The table lists the work function and density of states near the Fermi level of 9 films that contain copper, calculated with LDA in VASP. A prior PBEsol relaxation fixes the structures used here.

| crystal | crystal structure | film | work function (eV) | DOS within 0.2 eV of the Fermi level (states/eV per atom) |
|---|---|---|---|---|
| BaCu2As2(100) | I4/mmm | 10.5 Å | 4.1 | 0.525 |
| Al2Cu(001) | P2/m | 13.2 Å | 4.3 | 0.361 |
| Al2Cu3(001) | C2/m | 10.3 Å | 4.7 | 0.317 |
| HfCu2P2(0001) | P-3m1 | 18.3 Å | 4.8 | 0.152 |
| Al2NiCu(110) | P4/mmm | 10.2 Å | 4.8 | 0.333 |
| Ni2Cu3(100) | C2/m | 3.6 Å | 5.1 | 1.249 |
| Ti4Ni3Cu2(111) | – | 10 Å, Cu at the surface | 5.1 | 1.137 |
| NiCu2(010) | – | 11 Å, Cu at the surface | 5.1 | 0.750 |
| CuPd3(100) | I4/mmm | 7.6 Å | 5.4 | 1.383 |

The density of states near the Fermi level and the work function mostly increase together across the table. Compare BaCu2As2(100) and HfCu2P2(0001). The density of states near the Fermi level of BaCu2As2(100) is higher, 0.525 states/eV per atom against 0.152 states/eV per atom, yet its work function of 4.1 eV is smaller than the 4.8 eV of HfCu2P2(0001). CuPd3(100) has the largest work function in the table, at 5.4 eV, and BaCu2As2(100) the smallest, at 4.1 eV.